## Data on change in volume per atom, distance to the site's neighbours and density of states near the Fermi level for point defects in crystals that contain silicon

Using VASP 6.6.1 at the PBEsol level, we calculated the change in volume per atom, distance to the site's neighbours and density of states near the Fermi level of 13 point defects in crystals that contain silicon. The table summarizes the results.

```
crystal     crystal structure                                             defect  change in volume (%)  mean distance to neighbours (Å)  DOS within 0.4 eV of the Fermi level (states/eV per atom)
ZrHfSi2                Pmc2_1                                              25% W                 -2.49                            2.683                                                      0.381
NiIrSi2                Pmn2_1                                             25% Cu                 -1.39                            2.546                                                      0.245
PdPtSiGe                   Pm                                           12.5% Ga                 -0.29                            2.662                                                      0.267
Si14GeC                  P3m1                         Ga-doped, cell of 64 atoms                 -0.07                            2.344                                                      0.096
WSi2                   I4/mmm  5.56% Ga, −0.5% biaxial strain in the (001) plane                  0.54                            2.632                                                      0.168
Co2NiSi6                P-3m1                         Ge-doped, cell of 36 atoms                  0.59                            2.348                                                      0.258
Co2NiPtSi4                 Pm                                           12.5% Al                  0.98                            2.506                                                      0.347
CoNi3Si8                 Pmmm                         As-doped, cell of 24 atoms                  2.02                            2.380                                                      0.235
V3Si                    Pm-3n                         Hf-doped, cell of 32 atoms                  2.07                            2.782                                                      1.231
CoNiSi4                  R-3m                         Ir-doped, cell of 24 atoms                  2.43                            2.416                                                      0.228
TaSiC2                   P3m1                                           6.25% As                  3.45                            2.385                                                      0.279
Si6GeC5                    Cm                                           8.33% Sb                  4.14                            2.187                                                      0.176
TiSi2                    Fddd    25% Sb, +2.4% biaxial strain in the (001) plane                  4.93                            2.755                                                      0.372
```

- A larger distance to the site's neighbours mostly goes with a higher density of states near the Fermi level.
- WSi2 with 5.56% Ga departs from this trend: its distance to the site's neighbours of 2.632 Å exceeds the 2.348 Å of Ge-doped Co2NiSi6, yet its density of states near the Fermi level of 0.168 states/eV per atom is lower than the 0.258 states/eV per atom of Ge-doped Co2NiSi6.
- A mean distance to the site's neighbours of 2.305 Å is found for the 3 crystals that contain carbon, against 2.571 Å for all others.
- At the extremes of distance to the site's neighbours lie Hf-doped V3Si, with 2.782 Å, and Si6GeC5 with 8.33% Sb, with 2.187 Å.